The table below gives the maximum atomic spin moment and density of states near the Fermi level of 11 lead-doped crystals, as calculated with PBEsol in the unnamed code.

| crystal | crystal structure | defect | max. spin moment of an atom (μB) | DOS within 0.4 eV of the Fermi level (states/eV per atom) |
|---|---|---|---|---|
| Al2GaCo3 | P4/mmm | Pb-doped, cell of 24 atoms | 0.2 | 0.584 |
| Al2CoAg | P4/mmm | Pb-doped, cell of 32 atoms | 0.6 | 0.384 |
| VO2 | P4_2/mnm | Pb-doped, cell of 24 atoms | 0.9 | 0.489 |
| TaAlCo2 | Heusler | Pb-doped, cell of 32 atoms | 1.0 | 0.601 |
| Mn3Sn | P6_3/mmc | Pb-doped, cell of 24 atoms | 1.6 | 1.097 |
| Co | fcc | Pb-doped, cell of 27 atoms | 1.7 | 1.088 |
| Al3Fe5 | Im-3m | Pb-doped, cell of 32 atoms | 2.3 | 1.029 |
| Fe6Ge2B | P-62m | Pb-doped, cell of 27 atoms | 2.3 | 0.699 |
| Fe2O3 | R-3c | Pb-doped, cell of 40 atoms | 3.3 | 0.750 |
| MnCuSb | I-4m2 | Pb-doped, cell of 24 atoms | 3.8 | 0.400 |
| GdSb | rock salt | Pb-doped, cell of 32 atoms | 6.9 | 0.419 |

Of all crystals listed, Pb-doped GdSb has the largest maximum atomic spin moment, at 6.9 μB, and Pb-doped Al2GaCo3 the smallest, at 0.2 μB. No clear relation between the density of states near the Fermi level and the maximum atomic spin moment can be seen in this table. The mean maximum atomic spin moment is 0.9 μB among the 4 crystals that contain cobalt and 3.0 μB among the others.